**Crystals that contain gallium and their band gap, effective hole mass and effective electron mass**

This table covers band gap, effective hole mass and effective electron mass for 6 crystals that contain gallium. The numbers come from calculations. They were run in VASP with TPSS. The geometries were not relaxed in this step. They had been relaxed with PBEsol before. The atomic mass values are not results of the calculations. They follow from the composition in the formula.

```
crystal     structure  mean atomic mass (u)  band gap (eV)  hole mass (mₑ)  electron mass (mₑ)
AlGaB2N4           Cm                 21.79          3.937            0.67               0.607
YAl2GaN4        P-42m                 33.58          1.842            1.52               0.227
Sr2VGaO6        Fm-3m                 39.19          1.501            1.10               1.592
GaAlAs2            Cm                 61.64          1.335            0.18               0.084
AlGa3In2N6       P31m                 45.82          1.215            0.36               0.131
Ga5SbAs2P2      I-4m2                 68.22          0.661            0.13               0.061
```

Among these crystals, AlGaB2N4 has the largest band gap. Ga5SbAs2P2 has the smallest one. A larger band gap mostly goes with a lower mean atomic mass. The link is not strict.

GaAlAs2 and AlGa3In2N6 break this trend. GaAlAs2 has the larger band gap of the two, 1.335 eV against 1.215 eV. Yet its mean atomic mass is higher: 61.64 u against 45.82 u. Group the crystals by whether they contain nitrogen. The 3 that do average 2.331 eV in band gap. The others average 1.166 eV.